## Data set on crystals of three elements, with net spin moment per atom outside the frozen 4f shells and formation energy

The values below were calculated, not measured. They cover net spin moment per atom outside the frozen 4f shells and formation energy for 9 crystals of three elements and were obtained with PBE in VASP 6.6.1.

| crystal | structure | net moment per atom, without frozen 4f (μB) | formation energy (eV/atom) |
|---|---|---|---|
| Pr9V4B | P6_3/mmc | 0.264 | 0.29 |
| SmTiFe11 | Imm2 | 1.630 | −0.05 |
| PrErCo17 | R3m | 1.319 | −0.07 |
| TmNi12Pt3 | P4/mmm | 0.422 | −0.11 |
| DyCr6Ge6 | P6/mmm | 0.000 | −0.19 |
| Dy8MnGa3 | P6_3mc | 0.093 | −0.31 |
| HoCoSn | Pnma | 0.000 | −0.49 |
| Er6Al16Ni7 | Fm-3m | 0.000 | −0.58 |
| Pr6Ni3Sn14 | Pmm2 | 0.000 | −0.58 |

Averaged over the 3 crystals that contain nickel, the formation energy was −0.42 eV/atom. For the rest it was −0.14 eV/atom. A tendency showed between net spin moment per atom outside the frozen 4f shells and formation energy: the two mostly rose together. PrErCo17 and Pr9V4B did not fit the tendency. PrErCo17 had the larger net spin moment per atom outside the frozen 4f shells, 1.319 μB against 0.264 μB, and still the lower formation energy, −0.07 eV/atom against 0.29 eV/atom.